**Table of longitudinal speed of sound, density and lattice parameter a for crystals of the CsCl type**

For 12 crystals of the CsCl type I calculated the longitudinal speed of sound, density and lattice parameter a with PET-MAD-S 1.6, running the calculations in UPET 0.3.1. The table lists the results.

| crystal | longitudinal speed of sound (km/s) | density (g/cm³) | a (Å) |
|---|---|---|---|
| LiPb | 2.482 | 7.981 | 3.5449 |
| LuHg | 2.975 | 13.156 | 3.6191 |
| LaZn | 3.119 | 6.468 | 3.7433 |
| TaNb | 3.529 | 12.491 | 3.3143 |
| HfOs | 4.405 | 17.914 | 3.2453 |
| ZrOs | 4.530 | 13.338 | 3.2723 |
| TaMo | 4.560 | 13.695 | 3.2261 |
| NbMo | 4.994 | 9.304 | 3.2303 |
| TiOs | 5.045 | 13.412 | 3.0891 |
| ScRu | 5.206 | 7.435 | 3.1949 |
| OsSi | 5.562 | 14.400 | 2.9308 |
| AlRh | 6.241 | 8.145 | 2.9807 |

I see a tendency for crystals with a higher longitudinal speed of sound to have a smaller lattice parameter a, with some exceptions. Against this tendency, the lattice parameter a of LaZn (3.7433 Å) is larger than that of LiPb (3.5449 Å), although LaZn has a higher longitudinal speed of sound (3.119 km/s against 2.482 km/s). I see a steady fall of the longitudinal speed of sound along TiOs 5.045 km/s, ZrOs 4.530 km/s, HfOs 4.405 km/s, where a single element moves down a group. Of all the crystals here, AlRh has the highest longitudinal speed of sound (6.241 km/s) and LiPb the lowest longitudinal speed of sound (2.482 km/s).